For 7 crystals that contain niobium, the table gives the minimum direct gaps as calculated with HSE06. The calculations were run in VASP 6.6.1. The crystal structures used here were relaxed beforehand with LDA. The mean atomic mass is taken from the formula of each crystal and does not come from the calculations.

| crystal | structure | minimum direct gap (eV) | mean atomic mass (u) |
|---|---|---|---|
| K2Li8TaNbO10 | P1 | 5.741 | 26 |
| Ta3NbO10 | Pm | 4.361 | 57 |
| ScNbPb2O6 | Pmm2 | 3.418 | 65 |
| NbAlO4 | Cmmm | 2.878 | 31 |
| NbAlPb2O6 | Pmm2 | 2.287 | 63 |
| Hf2NbIrO8 | Cmm2 | 2.042 | 64 |
| TaNbN2 | Imm2 | 1.162 | 75 |

The minimum direct gap ranges from 1.162 eV for TaNbN2 to 5.741 eV for K2Li8TaNbO10. The mean atomic mass mostly runs against the minimum direct gap, so that a larger minimum direct gap tends to come with a lower mean atomic mass. This does not hold for ScNbPb2O6 and NbAlPb2O6. Although ScNbPb2O6 has the larger minimum direct gap of the two (3.418 eV against 2.287 eV), its mean atomic mass is higher, at 65 u against 63 u.

Not every crystal considered here is necessarily one that can be made, and calculations like these do not settle the question. Some exist only on paper.